Here we compare minimum optical phonon frequency, mean nearest-neighbour distance, maximum zone-centre phonon frequency without LO shift and band gap for 12 crystals that contain gallium. The values come from calculations with LDA, run in CP2K.

```
crystal	structure	min. optical phonon at Γ (cm⁻¹)	mean nearest-neighbour distance (Å)	max. phonon at Γ, no LO shift (cm⁻¹)	band gap (eV)
Ga4AsN3	P-43m	131	2.042	536	0.0
AlGaCu	Pmmm	59	2.468	339	0.0
Ga3InTe2Se2	P3m1	19	2.549	291	0.0
Ga2PN	R3m	96	2.054	578	0.0
Ga3SbAsP	P3m1	45	2.418	359	0.0
AlGa5Sb6	P31m	39	2.621	311	0.2
Ga4SbAs2P	Pmm2	51	2.412	360	0.3
GaInTeSe	P3m1	18	2.612	259	0.3
Al2GaInSb4	P-4m2	41	2.659	332	0.5
Ga2CdS4	spinel	71	2.449	401	1.3
K2GaInSe4	I-42m	70	2.668	257	1.8
Ga3AlN4	P-4m2	153	1.916	769	2.4
```

Of all the crystals here, K2GaInSe4 has the largest mean nearest-neighbour distance. Its value is 2.668 Å. The smallest mean nearest-neighbour distance is that of Ga3AlN4, 1.916 Å. Mean nearest-neighbour distance and maximum zone-centre phonon frequency without LO shift tend to move in opposite directions. Where the mean nearest-neighbour distance is larger, the maximum zone-centre phonon frequency without LO shift is mostly lower. Not every crystal fits. Al2GaInSb4 has a larger mean nearest-neighbour distance than Ga3InTe2Se2 (2.659 Å against 2.549 Å), but a higher maximum zone-centre phonon frequency without LO shift (332 cm⁻¹ against 291 cm⁻¹).